### Electron affinity, ionisation energy and band gap for a set of films that contain arsenic

All values in the table below are results of calculations with WC in PySCF. They give the electron affinity, ionisation energy and band gap of 6 films that contain arsenic. All calculations use structures relaxed beforehand with r2SCAN.

| crystal | crystal structure | film | electron affinity (eV) | ionisation energy (eV) | band gap (eV) |
|---|---|---|---|---|---|
| AlTlAsP(11-20) | P3m1 | 10.3 Å | 4.26 | 4.89 | 0.627 |
| Al2InAs3(11-20) | P3m1 | 6.2 Å | 4.71 | 5.17 | 0.453 |
| Al2SbAs(11-20) | R3m | 4.2 Å | 3.65 | 5.37 | 1.721 |
| CdSnAs2(110) | I-42d | 8.7 Å | 4.16 | 4.84 | 0.676 |
| InAs(110) | zinc blende | 10.8 Å | 4.12 | 4.73 | 0.601 |
| In3Sb2As(100) | I-4m2 | 4.5 Å | 3.88 | 4.74 | 0.858 |

The electron affinity and the band gap tend to move in opposite directions across the table. A counterexample is provided by AlTlAsP(11-20) and InAs(110). The electron affinity is 4.26 eV for AlTlAsP(11-20) and 4.12 eV for InAs(110), so that of AlTlAsP(11-20) is larger. The band gap is 0.627 eV for AlTlAsP(11-20) and 0.601 eV for InAs(110), so that of AlTlAsP(11-20) is larger.